## Crystals that contain selenium: maximum atomic spin moments

The following table contains maximum atomic spin moments for 6 crystals that contain selenium. The values were calculated with GPAW at the WC level. The crystal structures were relaxed beforehand with PBE. Mean atomic masses are obtained from the formulas alone and were not calculated.

<table>
<tr><th>crystal</th><th>mean atomic mass (u)</th><th>max. spin moment of an atom (μB)</th></tr>
<tr><td>Fe3Se2S (P-3m1)</td><td>60</td><td>2.80</td></tr>
<tr><td>Fe3Se2S (P6_3/mmc)</td><td>60</td><td>2.59</td></tr>
<tr><td>Fe3Se2S (P-6m2)</td><td>60</td><td>2.53</td></tr>
<tr><td>Fe2TeSe (P-6m2)</td><td>80</td><td>2.11</td></tr>
<tr><td>V4AlSe8 (F-43m)</td><td>66</td><td>1.17</td></tr>
<tr><td>KLaRu2Se6 (P4/mmm)</td><td>85</td><td>0.55</td></tr>
</table>

The maximum atomic spin moment is mostly smaller where the mean atomic mass is higher. Against this trend, the maximum atomic spin moment of Fe2TeSe (2.11 μB) is larger than that of V4AlSe8 (1.17 μB), even though the mean atomic mass of Fe2TeSe (80 u) is higher than that of V4AlSe8 (66 u). The mean maximum atomic spin moment amounts to 2.64 μB among the 3 crystals that contain sulfur and to 1.28 μB among the rest.